### The effective electron mass, volume per atom and density of crystals of space group C2

The table covers 11 crystals of space group C2. Its columns give the effective electron mass, volume per atom and density, as calculated with r2SCAN in VASP 6.6.1.

| crystal | electron mass (mₑ) | volume per atom (Å³) | density (g/cm³) |
|---|---|---|---|
| SiGeSn2Se4S4 | 0.374 | 27.951 | 3.873 |
| NaLi4ReO6 | 1.935 | 9.261 | 4.975 |
| Si2SnCO8 | 0.646 | 11.990 | 3.634 |
| CaAgAuSiS4 | 0.325 | 22.369 | 4.651 |
| AlGa3Ag4Se8 | 0.114 | 24.780 | 5.442 |
| AlGa3Ag4S8 | 0.196 | 21.406 | 4.480 |
| Si3C2O10 | 0.648 | 14.966 | 1.984 |
| AlGa3Ag4Te8 | 0.094 | 30.658 | 5.716 |
| Si3Sn3N8 | 0.270 | 12.093 | 5.418 |
| Si2GeCO8 | 0.596 | 11.706 | 3.178 |
| LaYSi2O7 | 0.601 | 13.741 | 4.350 |

The table shows a tendency. The larger the effective electron mass, the smaller the volume per atom, in most cases. Compare SiGeSn2Se4S4 and AlGa3Ag4S8. The effective electron mass is 0.374 mₑ for SiGeSn2Se4S4 and 0.196 mₑ for AlGa3Ag4S8. The volume per atom is 27.951 Å³ for SiGeSn2Se4S4 and 21.406 Å³ for AlGa3Ag4S8. So SiGeSn2Se4S4 has the larger effective electron mass but the larger volume per atom.